Using r2SCAN in the unnamed plane-wave code, the ionisation energy and minimum direct gap were calculated for 6 films that contain sulfur, and the results are tabulated below. The crystal structures had been relaxed beforehand with LDA.

| crystal | crystal structure | film | ionisation energy (eV) | minimum direct gap (eV) |
|---|---|---|---|---|
| Y4Te4SeS(100) | Imm2 | 8.9 Å | 4.3 | 0.9 |
| MgSnTeS(11-20) | R3m | 14.2 Å | 4.6 | 1.5 |
| Cu2SnS3(010) | Cc | 16.9 Å | 4.9 | 0.2 |
| Zr2SN2(11-20) | P6_3/mmc | 7.1 Å | 5.9 | 2.0 |
| In2S3(11-20) | R-3 | 6.5 Å | 6.5 | 2.2 |
| Mg2CdHg2Te3S2(010) | Cm | 8.7 Å | 5.8 | 2.1 |

On the whole, the ionisation energy rises with the minimum direct gap. Y4Te4SeS(100) and Cu2SnS3(010) run against this: Y4Te4SeS(100) has the larger minimum direct gap (0.9 eV against 0.2 eV), yet its ionisation energy is lower, 4.3 eV against 4.9 eV. Values of minimum direct gap range from 0.2 eV for Cu2SnS3(010) to 2.2 eV for In2S3(11-20).